### Results for point defects in crystals that contain oxygen: gap between filled and empty levels and maximum atomic spin moment

The table below lists the gap between filled and empty levels and maximum atomic spin moment of 10 point defects in crystals that contain oxygen, calculated with RS-DDH in the unnamed plane-wave code. All calculations started from structures that had been relaxed with HSE06.

| crystal | crystal structure | defect | gap between filled and empty levels (eV) | max. spin moment of an atom (μB) |
|---|---|---|---|---|
| BaNi2As2O8 | R-3 | Ir-doped, cell of 52 atoms | 3.151 | 1.8 |
| SrTiO3 | I4/mcm | Si-doped, cell of 40 atoms | 1.794 | 0.7 |
| LiNbO3 | R3c | In-doped, cell of 40 atoms | 1.684 | 0.6 |
| BaGeB2O6 | R-3 | N-doped, cell of 40 atoms | 4.891 | 0.5 |
| InAgSe2O8 | C2/m | F-doped, cell of 48 atoms | 2.866 | 0.5 |
| MgMoO4 | C2/m | P-doped, cell of 48 atoms | 2.856 | 0.4 |
| Y2CN2O2 | P6_3/mmc | C vacancy, cell of 41 atoms | 3.149 | 0.4 |
| SnO2 | Pbcn | Ag-doped, cell of 24 atoms | 2.109 | 0.4 |
| YGaO3 | P6_3cm | P-doped, cell of 30 atoms | 2.310 | 0.3 |
| Y2O3 | Ia-3 | H-doped, cell of 40 atoms | 2.201 | 0.1 |

We found no clear connection between the maximum atomic spin moment and the gap between filled and empty levels of these crystals. Taking only the 3 crystals that contain yttrium gave a mean maximum atomic spin moment of 0.3 μB. The other crystals averaged 0.7 μB. Of the crystals in the table, Ir-doped BaNi2As2O8 had the largest maximum atomic spin moment (1.8 μB) and H-doped Y2O3 the smallest maximum atomic spin moment (0.1 μB).